**Crystals that contain cobalt compared by density of states near the Fermi level and degree of spin polarisation near the Fermi level**

Using the unnamed code and r2SCAN, the density of states near the Fermi level and degree of spin polarisation near the Fermi level were calculated for 10 crystals that contain cobalt, as listed in the table below.

```
crystal             DOS within 0.2 eV of the Fermi level (states/eV per atom)  degree of spin polarisation (%)
CoMo (R-3m)                                                             0.814                              2.2
ThCo2Ge2 (P4/nmm)                                                       0.778                              2.3
CoW (CsCl type)                                                         0.664                             15.6
Al2Co (CdI2 type)                                                       0.451                             25.1
Th2CoAu3 (P-6m2)                                                        0.844                             25.8
Co2Pt2GePb (P-6m2)                                                      0.464                             28.4
Mn3Co3Pt2 (P4mm)                                                        0.533                             39.2
Fe2CoSn (F-43m)                                                         0.819                             57.9
CoNi4Pd2Pt (P4mm)                                                       0.797                             61.7
Co3Pt (Cu3Au type)                                                      0.681                             73.7
```

In this table, the degree of spin polarisation near the Fermi level and the density of states near the Fermi level show no clear relation. The highest density of states near the Fermi level belongs to Th2CoAu3, and the lowest to Al2Co.